The electron affinity, mean nearest-neighbour distance, ionisation energy and minimum direct gap shown here for 12 films with (010) faces that contain nitrogen are calculated values. VASP 6.6.1 was used, with PBEsol as the method.

| crystal | crystal structure | film | electron affinity (eV) | mean nearest-neighbour distance (Å) | ionisation energy (eV) | minimum direct gap (eV) |
|---|---|---|---|---|---|---|
| GaAlN2(010) | Pmc2_1 | 5.4 Å | 3.54 | 1.83 | 5.9 | 2.53 |
| GaAl3N4(010) | Cm | 7.8 Å | 3.29 | 1.85 | 5.7 | 2.45 |
| AlGaIn4N6(010) | Cm | 15.3 Å | 4.60 | 1.99 | 5.3 | 0.68 |
| Ti2N2O(010) | Cmc2_1 | 12.0 Å | 2.64 | 1.82 | 4.6 | 2.05 |
| Al4Ga3In2N9(010) | – | 14 Å, In at the surface | 4.28 | 1.92 | 4.6 | 0.30 |
| Sc2AlIn2N5(010) | Imm2 | 9.1 Å | 3.14 | 2.17 | 4.2 | 1.14 |
| Sc4InN5(010) | Immm | 4.5 Å | 2.93 | 2.15 | 3.9 | 0.99 |
| YSc2InN4(010) | C2/m | 8.2 Å | 2.86 | 2.15 | 3.5 | 0.76 |
| YScIn2N4(010) | – | 9 Å, Y at the surface | 2.14 | 2.25 | 3.5 | 1.98 |
| ScGa2InN4(010) | – | 12 Å, Sc at the surface | 2.51 | 1.98 | 3.5 | 1.02 |
| Sc2Al4Ga3N9(010) | – | 14 Å, Sc at the surface | 1.94 | 1.92 | 3.4 | 1.54 |
| Y2ScAlN4(010) | C2/m | 8.1 Å | 2.47 | 2.09 | 3.1 | 0.62 |

A tendency can be seen for the electron affinity to be larger in crystals whose ionisation energy is higher. GaAlN2(010) and AlGaIn4N6(010) go against this. Although the ionisation energy of GaAlN2(010) (5.9 eV) is higher than that of AlGaIn4N6(010) (5.3 eV), a smaller electron affinity is obtained for GaAlN2(010): 3.54 eV against 4.60 eV.

A further exception is seen for GaAl3N4(010) and Al4Ga3In2N9(010), where GaAl3N4(010) has the higher ionisation energy (5.7 eV vs. 4.6 eV) while its electron affinity, 3.29 eV, is smaller than that of Al4Ga3In2N9(010), 4.28 eV. Averaged over the 7 crystals that contain scandium, the electron affinity is 2.57 eV. For the remaining crystals, the average is 3.67 eV. Of all crystals in the table, Sc2Al4Ga3N9(010) has the smallest electron affinity (1.94 eV) and AlGaIn4N6(010) the largest (4.60 eV).